# On the minimum direct gap and maximum atomic spin moment of crystals of space group R3

We calculated the minimum direct gap and maximum atomic spin moment of 6 crystals of space group R3 with PBE+U in SIESTA. The table reports the results. The calculations start from structures relaxed with another method, PBEsol. The mean atomic mass is not a result of the calculations. It follows directly from the formula.

```
crystal    minimum direct gap (eV)  max. spin moment of an atom (μB)  mean atomic mass (u)
Fe2SnPbO6                      1.2                             4.119                  53.4
InNi2SbO6                      1.3                             1.686                  45.0
BaTiFe2O6                      1.9                             4.096                  39.3
SrTiFe2O6                      2.0                             4.090                  34.3
CaTiFe2O6                      2.1                             4.103                  29.6
ZrTiMn2O6                      2.7                             4.528                  34.5
```

Among these crystals, ZrTiMn2O6 reaches the largest minimum direct gap. The crystal with the smallest minimum direct gap is Fe2SnPbO6. The minimum direct gap and the mean atomic mass broadly run in opposite directions. The tendency does not hold for ZrTiMn2O6 and SrTiFe2O6. Although the minimum direct gap is larger for ZrTiMn2O6, at 2.7 eV compared with 2.0 eV, its mean atomic mass of 34.5 u is higher than the 34.3 u of SrTiFe2O6. The minimum direct gap falls steadily in the series CaTiFe2O6 2.1 eV, SrTiFe2O6 2.0 eV, BaTiFe2O6 1.9 eV, in which one element descends its group.